Calculated maximum atomic spin moment and maximum gap near the Fermi level for point defects in crystals that contain nitrogen

r2SCAN+D3(BJ)-ATM calculations in the unnamed code supply the maximum atomic spin moment and maximum gap near the Fermi level for the 11 point defects in crystals that contain nitrogen of this table. Structural relaxation preceded these calculations and used r2SCAN.

| crystal | crystal structure | defect | max. spin moment of an atom (μB) | max. gap near the Fermi level (eV) |
|---|---|---|---|---|
| Ca2Mg4AsN3 | Cm | La-doped, cell of 30 atoms | 0.06 | 0.287 |
| ScAl2GaN4 | Pm | N vacancy (next to 1 Al, 2 Ga and 1 Sc), cell of 31 atoms | 0.09 | 1.395 |
| SiGe5N8 | I-4 | N vacancy (next to 3 Ge), cell of 27 atoms | 0.10 | 0.680 |
| ZnN6 | C2 | Zn vacancy, cell of 27 atoms | 0.16 | 3.537 |
| Li2PNO2 | Cmc2_1 | N interstitial, cell of 49 atoms | 0.21 | 3.793 |
| ZnGeN2 | Pna2_1 | Au-doped, cell of 32 atoms | 0.32 | 1.004 |
| Al3GaIn2N6 | P3m1 | C-doped, cell of 36 atoms | 0.40 | 0.854 |
| Sr6AlGaN6 | P-6 | C-doped, cell of 28 atoms | 0.46 | 0.501 |
| GaAlN2 | Cm | Ga vacancy (site 1 of 3), cell of 35 atoms | 0.51 | 2.140 |
| ScInN2 | Pmn2_1 | C-doped, cell of 32 atoms | 0.51 | 0.979 |
| Ta3N5 | Cmcm | Ru-doped, cell of 48 atoms | 1.57 | 0.579 |

Of the crystals listed, Ru-doped Ta3N5 has the largest maximum atomic spin moment, at 1.57 μB, and La-doped Ca2Mg4AsN3 the smallest, at 0.06 μB. Sorting the table by maximum atomic spin moment leaves the maximum gap near the Fermi level without a clear pattern.